For 13 films that contain silicon, we calculated the work function and surface energy using PBE as implemented in GPAW, and the results are collected here.

| crystal | crystal structure | film | work function (eV) | surface energy (J/m²) |
|---|---|---|---|---|
| Ti2GaSi(010) | Pmc2_1 | 10.2 Å | 4.232 | 2.09 |
| SiC(11-20) | R-3m | 4.6 Å | 4.369 | 2.24 |
| TiSi(110) | rock salt | 5.4 Å | 4.460 | 1.93 |
| Sr2Si(010) | Pnma | 7.7 Å | 2.716 | 0.61 |
| NiPtSiGe(010) | P2_1/m | 5.4 Å | 4.680 | 1.36 |
| LaCu2Si2(100) | I4/mmm | 6.2 Å | 3.856 | 1.43 |
| WMoSi4(110) | C2/m | 11.9 Å | 4.994 | 2.15 |
| PdPtSi2(100) | Pmn2_1 | 5.3 Å | 4.689 | 1.35 |
| Ti2SiSn(100) | Pmn2_1 | 5.7 Å | 4.159 | 1.42 |
| Si3SnC2(11-20) | P3m1 | 5.3 Å | 4.638 | 0.71 |
| RuSi(001) | P2_13 | 11.8 Å | 4.641 | 2.07 |
| WSiC2(11-20) | R3m | 7.8 Å | 4.596 | 1.91 |
| NiPdSiGe(100) | Pmn2_1 | 6.8 Å | 4.479 | 1.30 |

Across these crystals, the surface energy gives little guide to the work function. In this set, the work function spans 2.716 eV (Sr2Si(010)) to 4.994 eV (WMoSi4(110)).